Below are mean nearest-neighbour distance and density of 17 crystals of space group P4/mmm that contain platinum. All values were calculated in GPAW with r2SCAN.

```
crystal     mean nearest-neighbour distance (Å)  density (g/cm³)
Hg3PtTeSe3                                 2.83             10.4
K2PtCl4                                    2.58              3.4
PtRu                                       2.72             17.0
Zn3PtTeSe3                                 2.69              8.0
PdPt                                       2.77             16.5
K2PtF4                                     2.21              4.5
Nb2PtRu                                    2.77             12.5
CuPt                                       2.65             15.8
MnFePt6                                    2.75             17.8
NiCu9Pt2                                   2.54             11.6
PtRhMo6                                    2.78             11.8
CoPt                                       2.66             15.7
AlCuPt2                                    2.65             14.4
CdPtTeSe                                   2.79              9.6
PtPb3TeSe3                                 2.95              9.0
Mn2Ni5Pt                                   2.53             10.4
PtRhW6                                     2.80             18.7
```

At 2.95 Å, the mean nearest-neighbour distance of PtPb3TeSe3 is the largest mean nearest-neighbour distance in the table. At 2.21 Å, that of K2PtF4 is the smallest mean nearest-neighbour distance. Across the table, density and mean nearest-neighbour distance vary without a clear relation.